We calculated band gap and electron affinity for 8 films with (010) faces. The runs used r2SCAN in GPAW. Results are in the table.

```
crystal        crystal structure    film  band gap (eV)  electron affinity (eV)
GaAlAs2(010)                  Cm   6.0 Å           1.25                    4.41
V2O5(010)                   Pmmn  17.4 Å           1.26                    5.65
PbF2(010)                   Pnma   9.6 Å           4.68                    1.65
LuScAlN3(010)               Imm2   4.5 Å           1.48                    1.97
ZnHg2Te3(010)               Imm2  13.3 Å           0.98                    4.21
Al3Sb2As(010)               Imm2   6.4 Å           0.45                    4.95
TaNbO5(010)               P2_1/m   7.7 Å           2.91                    3.88
Au2O3(010)                  Fdd2   6.4 Å           0.37                    6.33
```

PbF2(010) has the largest band gap in the table, at 4.68 eV. Au2O3(010) has the smallest, at 0.37 eV. Sorting by band gap roughly reverses the order by electron affinity. A larger band gap mostly means a smaller electron affinity. An exception: V2O5(010) has a larger band gap than ZnHg2Te3(010) (1.26 eV, 0.98 eV), but a larger electron affinity (5.65 eV, 4.21 eV).